The table below gives the Fermi velocity, formation energy and lattice parameter a of 10 crystals with the half-Heusler structure that contain silicon, all calculated with PBEsol in GPAW.

```
crystal  mean Fermi velocity (×10⁵ m/s)  formation energy (eV/atom)  a (Å)
AlInSi                             9.71                       0.266  6.367
PtMoSi                             2.45                       0.057  5.867
PdMoSi                             2.04                       0.265  5.858
PdPtSi                             7.70                       0.000  5.852
IrMoSi                             3.84                      -0.276  5.803
RuSiGe                             4.81                      -0.137  5.754
RuMoSi                             3.63                      -0.236  5.752
NiMoSi                             2.07                      -0.014  5.545
NiPdSi                             6.94                      -0.194  5.536
VFeSi                              2.23                      -0.349  5.406
```

Of all the crystals here, AlInSi has the highest Fermi velocity (9.71 ×10⁵ m/s) and PdMoSi the lowest (2.04 ×10⁵ m/s). Comparing Fermi velocity with lattice parameter a across these crystals, I find no recognisable pattern. Along NiMoSi 2.07 ×10⁵ m/s, PdMoSi 2.04 ×10⁵ m/s, PtMoSi 2.45 ×10⁵ m/s, where one element moves down its group, the Fermi velocity does not change in a single direction.